The minimum direct gap and effective electron mass of crystals of three elements

We computed the minimum direct gap and effective electron mass of 9 crystals of three elements at the PBEsol level in CP2K, and the table gathers the values. All structures were taken from an earlier relaxation with PBE. The mean atomic mass is not produced by the calculations but is fixed by the formula.

| crystal | mean atomic mass (u) | minimum direct gap (eV) | electron mass (mₑ) |
|---|---|---|---|
| LuY3O6 (R3) | 54 | 4.35 | 0.442 |
| Zr3HfO8 (Pmm2) | 48 | 4.22 | 0.804 |
| Sc3TaO7 (C222_1) | 39 | 3.50 | 1.519 |
| Y2SO2 (P-3m1) | 48 | 3.21 | 0.645 |
| BaZrO3 (I4/mcm) | 55 | 3.00 | 0.464 |
| ZrTiO4 (C2/m) | 34 | 2.84 | 0.746 |
| Sc3In2N5 (R-3m) | 43 | 1.79 | 0.595 |
| SrSnO3 (P4/mbm) | 51 | 1.67 | 0.246 |
| LiAg3Cl4 (C2/m) | 59 | 1.25 | 0.297 |

The effective electron mass is largest for Sc3TaO7 (1.519 mₑ) and smallest for SrSnO3 (0.246 mₑ). Crystals with a higher mean atomic mass mostly show a smaller effective electron mass, although not every pair need follow this. The trend does not hold for BaZrO3 and SrSnO3. Although the mean atomic mass of BaZrO3 is higher (55 u versus 51 u), its effective electron mass (0.464 mₑ) is larger than that of SrSnO3 (0.246 mₑ).